### Computed effective hole mass and volume per atom for crystals that contain selenium

Using r2SCAN in VASP, we computed the effective hole mass and volume per atom of 19 crystals that contain selenium. The table summarizes what came out.

```
crystal       structure  hole mass (mₑ)  volume per atom (Å³)
Zn2Cd2TeSeS2         Pm            0.31                 25.38
RbCa2AsSe         I-4m2            1.36                 40.75
Zn7Te5SeS            Cm            0.25                 26.25
ZnCd2Se3          I-4m2            0.25                 26.72
NaLiTaNbSe6          Cm            0.83                 34.40
Na3YMgSe4         P-43m            1.28                 28.53
In2CdSeS3            P1            0.47                 26.98
CaMg3Se4          Pm-3m            0.39                 22.05
CsLuSe2            R-3m            0.44                 31.37
Zn3SeS2           I-4m2            0.38                 20.57
ZnCd4Se2S3         Imm2            0.36                 25.39
K2SeOF4            Cmcm            6.44                 16.14
CdPbSe2          P6_3mc            1.27                 30.55
Zn5Se2S3          I-4m2            0.39                 20.77
Ga2Se2S              Cm            0.82                 24.05
Cu3AsSe3            R3c            0.85                 19.34
Mg3Se2S           P-3m1            0.46                 19.41
ZnCd5Te3Se3          Cm            0.25                 30.88
K2Sn2Se5           C2/c            1.02                 30.61
```

The volume per atom and the effective hole mass of these crystals do not follow each other in any clear way.